### Table: band gaps of crystals that contain scandium

Runs in VASP with TPSS gave the band gaps of the 8 crystals that contain scandium listed in the table. Geometry: relaxed with PBE prior to the calculations recorded here. Unlike the other columns, the mean atomic mass followed directly from the formula.

```
crystal    structure  band gap (eV)  mean atomic mass (u)
ScAlN2        Pna2_1            3.1                    25
Sc2ZnO4          R3m            3.0                    31
Sc2ZrGeO7     Cmc2_1            2.0                    33
ScAlN2      I4_1/amd            1.0                    25
Sc4AlInN6       Pmmm            0.9                    34
ScV2IN2        P-6m2            0.0                    50
ScVGe2        Pmn2_1            0.0                    60
ScVSi2        Pmn2_1            0.0                    38
```

The table showed a tendency for the band gap to be smaller in crystals whose mean atomic mass was higher. Against this tendency, the band gap of Sc2ZnO4 (3.0 eV) was larger than that of ScAlN2 (I4_1/amd) (1.0 eV), even though Sc2ZnO4 had the higher mean atomic mass (31 u against 25 u). For the 3 crystals that contain vanadium, the mean band gap came to 0.0 eV. For the remaining crystals it came to 2.0 eV.